**Results for films that contain iridium: surface energy and mean nearest-neighbour distance**

In the table I have put together the surface energy and mean nearest-neighbour distance of 16 films that contain iridium. I calculated every value myself in SevenNet 0.13.0 at the SevenNet-l3i5 level.

```
crystal            crystal structure    film  surface energy (J/m²)  mean nearest-neighbour distance (Å)
Co4Ir(100)                      C2/m   3.6 Å                    2.4                                2.385
LiIr(11-20)                  WC type   7.9 Å                    1.9                                2.568
Ni2Ir3(100)                     C2/m   3.8 Å                    1.7                                2.479
PdIrGe(100)                   P4/nmm   3.8 Å                    1.3                                2.477
RhIr3(100)                    I4/mmm   7.6 Å                    2.2                                2.636
IrSnO4(100)                     Cmmm  13.3 Å                    1.3                                2.005
IrO2(100)                     rutile   6.7 Å                    1.8                                1.957
Lu4Zn2CuIr(10-10)               R-3m   5.5 Å                    0.9                                2.742
LiBeCuIr(110)                  F-43m   3.9 Å                    1.2                                2.363
TiIrO4(100)                    I-4m2   7.7 Å                    0.6                                1.894
Al3Ir(11-20)                    R-3m   5.8 Å                    1.2                                2.498
Co2AgIr(110)                    Pmmm   8.5 Å                    1.7                                2.461
TaMnAlIr(110)                  F-43m   8.5 Å                    1.8                                2.537
Al2CuIr(110)                    Cmme  10.8 Å                    1.3                                2.516
CoNiIrSi6(100)                  I4mm   5.8 Å                    1.4                                2.325
PtIrSi2(010)                  P2_1/m   3.5 Å                    1.1                                2.360
```

The mean nearest-neighbour distance and the surface energy do not seem to be related in any clear way here. Co4Ir(100) and PtIrSi2(010) have nearly the same mean nearest-neighbour distance (2.385 Å and 2.360 Å), but their surface energies are clearly different, at 2.4 J/m² and 1.1 J/m².